This table gives the band gap, effective electron mass and effective hole mass of 6 crystals that contain gallium. The values are results of calculations with PBE+SOC in SIESTA 5.4.2. The structures used here come from an earlier relaxation with PBEsol.

```
crystal	band gap (eV)	electron mass (mₑ)	hole mass (mₑ)
Ga2InP3 (I-4m2)	1.35	0.1	0.231
AlGaIn2N4 (Cm)	0.77	0.1	0.325
AlGaSbAs (R3m)	0.39	0.1	0.104
Ga5InSb2AsP3 (Pm)	0.33	0.1	0.084
Ga5InSbAs2P3 (Pm)	0.35	0.1	0.112
YAlGaInN4 (Cm)	1.31	0.2	1.686
```

The band gap spans a range from 0.33 eV for Ga5InSb2AsP3 to 1.35 eV for Ga2InP3. Crystals with a larger band gap tend to have a larger effective hole mass as well. The rule is not strict. Ga2InP3 is an exception. Its band gap is larger than that of AlGaIn2N4 (1.35 eV against 0.77 eV). Yet its effective hole mass, 0.231 mₑ, is smaller than that of AlGaIn2N4, 0.325 mₑ. We may divide the table into two groups. The 3 crystals that contain antimony have a mean band gap of 0.36 eV. The others have one of 1.14 eV.